# Table of minimum direct gap, electron affinity, surface energy and mean nearest-neighbour distance for films that contain nitrogen

The table lists minimum direct gap, electron affinity, surface energy and mean nearest-neighbour distance for 12 films that contain nitrogen. All values are calculated with r2SCAN in VASP 6.6.1.

| crystal | crystal structure | film | minimum direct gap (eV) | electron affinity (eV) | surface energy (J/m²) | mean nearest-neighbour distance (Å) |
|---|---|---|---|---|---|---|
| NbN(110) | I4_1md | 7.1 Å | 0.26 | 2.55 | 2.959 | 2.13 |
| GaAlN2(100) | Pca2_1 | 13.6 Å | 2.74 | 3.21 | 2.157 | 1.86 |
| ZnSiN2(100) | Pna2_1 | 7.9 Å | 2.45 | 3.25 | 2.119 | 1.74 |
| AlN(10-10) | P6_3/mmc | 17.2 Å | 2.33 | 2.37 | 2.089 | 1.89 |
| Sn3N4(0001) | P6_3/m | 8.6 Å | 0.32 | 5.60 | 1.836 | 2.01 |
| CuPN2(110) | I-42d | 7.7 Å | 1.81 | 4.05 | 1.651 | 1.71 |
| InN(110) | zinc blende | 7.1 Å | 0.81 | 4.61 | 1.512 | 2.11 |
| YN(001) | rock salt | 7.3 Å | 0.77 | 2.52 | 1.158 | 2.37 |
| LuScAlN3(010) | Imm2 | 4.5 Å | 1.47 | 1.98 | 1.001 | 2.10 |
| YSc2AlInN5(010) | Imm2 | 4.6 Å | 1.57 | 2.28 | 0.997 | 2.16 |
| Sr4MgZnN4(100) | Cmmm | 8.1 Å | 0.51 | 2.70 | 0.549 | 2.16 |
| Ga2AsN(100) | Pmn2_1 | 3.6 Å | 2.56 | 3.33 | 0.523 | 1.99 |

On the whole, the larger the mean nearest-neighbour distance, the smaller the minimum direct gap. Against the trend, YSc2AlInN5(010) has a larger mean nearest-neighbour distance than Sn3N4(0001), 2.16 Å against 2.01 Å, while its minimum direct gap of 1.57 eV is larger than the 0.32 eV of Sn3N4(0001). A further exception: although the mean nearest-neighbour distance of YN(001) (2.37 Å) is larger than that of NbN(110) (2.13 Å), the minimum direct gap of YN(001) (0.77 eV) is larger than that of NbN(110) (0.26 eV). Mean nearest-neighbour distance hardly separates Sn3N4(0001) and Ga2AsN(100) (2.01 Å, 1.99 Å), but minimum direct gap does (0.32 eV, 2.56 eV).